**Calculated maximum zone-centre phonon frequency without LO shift, density of states near the Fermi level and volume per atom of crystals of space group R-3m**

The following table gives the maximum zone-centre phonon frequency without LO shift, density of states near the Fermi level and volume per atom for 9 crystals of space group R-3m. Every entry is the result of a PBEsol calculation performed with the unnamed code.

| crystal | max. phonon at Γ, no LO shift (cm⁻¹) | DOS within 0.2 eV of the Fermi level (states/eV per atom) | volume per atom (Å³) |
|---|---|---|---|
| GaInSb2 | 121 | 0.57 | 25.3 |
| InCuSn | 160 | 0.38 | 21.0 |
| AgAu4 | 167 | 0.27 | 16.9 |
| MgSn2As2 | 202 | 0.26 | 23.6 |
| Al4CoIr2 | 368 | 0.54 | 14.2 |
| Li5Zr2 | 407 | 0.72 | 19.2 |
| Hf2Nb3N5 | 563 | 0.39 | 10.9 |
| ZrW3C4 | 680 | 0.41 | 10.7 |
| HfTa4C5 | 687 | 0.27 | 11.2 |

I find that volume per atom and maximum zone-centre phonon frequency without LO shift tend to move in opposite directions: where the volume per atom is larger, the maximum zone-centre phonon frequency without LO shift is usually lower. Consider MgSn2As2 and InCuSn. The volume per atom is 23.6 Å³ for MgSn2As2 and 21.0 Å³ for InCuSn, so MgSn2As2 has the larger volume per atom. Its maximum zone-centre phonon frequency without LO shift, however, is higher: 202 cm⁻¹, as against 160 cm⁻¹. The volume per atom ranges from 10.7 Å³ for ZrW3C4 to 25.3 Å³ for GaInSb2.